**Volume per atom and lattice parameter c computed for a set of crystals of space group P-1 that contain phosphorus**

Below are the calculated volume per atom and lattice parameter c of 12 crystals of space group P-1 that contain phosphorus. The calculations used r2SCAN as implemented in VASP.

| crystal | volume per atom (Å³) | c (Å) |
|---|---|---|
| Zn2PHSe5 | 25.381 | 9.23 |
| Zr7P4O8 | 16.153 | 7.79 |
| CsP2H5O8 | 12.092 | 8.12 |
| In2PO5 | 12.560 | 6.83 |
| Zn2PHO5 | 10.780 | 6.48 |
| V2HgP4O14 | 12.296 | 8.05 |
| NaP3H2O9 | 10.131 | 7.57 |
| Zn2PHS5 | 20.508 | 8.74 |
| Na4Ag5P3 | 32.166 | 8.43 |
| Sr2ZrHfP4 | 22.658 | 8.01 |
| BaFe2P2O8 | 12.263 | 8.30 |
| Al2PO5 | 9.716 | 6.36 |

Of all the entries, Zn2PHSe5 reaches the largest lattice parameter c and Al2PO5 the smallest, with 9.23 Å and 6.36 Å respectively. On the whole, volume per atom and lattice parameter c rise together in this table: where the volume per atom is larger, the lattice parameter c is mostly larger too. A departure from this pattern is seen for Zr7P4O8 and CsP2H5O8. Their volumes per atom are 16.153 Å³ and 12.092 Å³, so Zr7P4O8 has the larger volume per atom, but the lattice parameters c are 7.79 Å and 8.12 Å, so the lattice parameter c of Zr7P4O8 is smaller.